The lattice parameter a and degree of spin polarisation near the Fermi level of crystals of space group F-43m

Calculations with VASP at the rVV10 level furnish the lattice parameter a and degree of spin polarisation near the Fermi level of the 7 crystals of space group F-43m collected in the following table.

```
crystal     a (Å)  degree of spin polarisation (%)
BaCaRuBO6   7.603                            12.79
MnCoNiPb    6.204                            42.29
BaCaAlRuO6  7.840                            42.96
MnCoNiGe    5.819                            45.92
MnCoNiSn    6.069                            46.08
MnCoNiSi    5.686                            46.70
CoCu2Au     6.037                            78.63
```

At 7.840 Å, the lattice parameter a of BaCaAlRuO6 is the largest in the table, whereas that of MnCoNiSi, at 5.686 Å, is the smallest. A larger lattice parameter a tends to go with a lower degree of spin polarisation near the Fermi level in this table.

The tendency does not hold for BaCaAlRuO6 and BaCaRuBO6. Although the lattice parameter a of BaCaAlRuO6 is larger (7.840 Å as against 7.603 Å), its degree of spin polarisation near the Fermi level of 42.96 % is higher than the 12.79 % of BaCaRuBO6. A similar lattice parameter a does not guarantee a similar degree of spin polarisation near the Fermi level: MnCoNiSn (6.069 Å) and CoCu2Au (6.037 Å) have degrees of spin polarisation near the Fermi level of 46.08 % and 78.63 % respectively. In the series MnCoNiSi 5.686 Å, MnCoNiGe 5.819 Å, MnCoNiSn 6.069 Å, MnCoNiPb 6.204 Å, only one element changes, moving down a group of the periodic table, and the lattice parameter a rises at each step.